In this example, 7 crystals of space group Imm2 that contain bromine are compared. Their band gaps were calculated with HSE06@PBE, using GPAW. The crystal structures used here had been relaxed beforehand with a different method, PBE. The mean atomic mass in the table is not a result of the calculations. It follows directly from the formula.

```
crystal	mean atomic mass (u)	band gap (eV)
Na3LiBrCl3	33	5.56
CsTlBrF2	91	3.34
CsInBrF2	73	3.86
Cs2SnI4Br2	117	1.25
Na4P3Br3	42	2.43
Ag2IBr	106	1.69
CsKBa4As2Br4	99	1.72
```

The band gap ranges from 1.25 eV for Cs2SnI4Br2 to 5.56 eV for Na3LiBrCl3. In general, the band gap tends to be smaller where the mean atomic mass is higher. This is a tendency, not a strict rule. The trend does not hold everywhere. Compared with Na4P3Br3, CsTlBrF2 has a higher mean atomic mass (91 u against 42 u), but its band gap is larger (3.34 eV against 2.43 eV).